The following table gives calculated bulk modulus and maximum zone-centre phonon frequency without LO shift for 10 crystals that contain cobalt. The calculations used MACE-MPA-0 and were carried out with MACE 0.3.16. Mean atomic masses are derived from the formulas and do not depend on the calculations.

| crystal | structure | bulk modulus (GPa) | max. phonon at Γ, no LO shift (cm⁻¹) | mean atomic mass (u) |
|---|---|---|---|---|
| CoNiB2 | C2/m | 254 | 701 | 34.81 |
| Ta2Co7Mo4 | R3m | 220 | 280 | 89.09 |
| Fe4Co3Rh | P4/mmm | 212 | 269 | 62.89 |
| Ta5Co11 | P4mm | 211 | 220 | 97.06 |
| FeCo2Ni4 | R-3m | 197 | 266 | 58.35 |
| MnCoNi2B2 | Fmm2 | 196 | 500 | 42.15 |
| Co2IrSi6 | P-3m1 | 180 | 377 | 53.18 |
| Co7Ag2Sn3 | P3m1 | 110 | 219 | 82.03 |
| Ba2MnCoO6 | P4/mmm | 82 | 455 | 48.45 |
| Ce2InCoAg | Pmc2_1 | 66 | 150 | 112.37 |

The maximum zone-centre phonon frequency without LO shift ranges from 150 cm⁻¹ for Ce2InCoAg to 701 cm⁻¹ for CoNiB2. A higher mean atomic mass goes, for most of the crystals, with a lower maximum zone-centre phonon frequency without LO shift.

Ta2Co7Mo4 and FeCo2Ni4 run against the tendency: with a mean atomic mass of 89.09 u against 58.35 u, Ta2Co7Mo4 has the higher mean atomic mass, whereas its maximum zone-centre phonon frequency without LO shift, 280 cm⁻¹ against 266 cm⁻¹, is higher. Separating the 3 crystals that contain nickel from the others gives mean values of the maximum zone-centre phonon frequency without LO shift of 489 cm⁻¹ and 281 cm⁻¹, respectively. Not every crystal listed here has necessarily been made, and calculations of this kind cannot establish whether it can be. Some are known only on paper.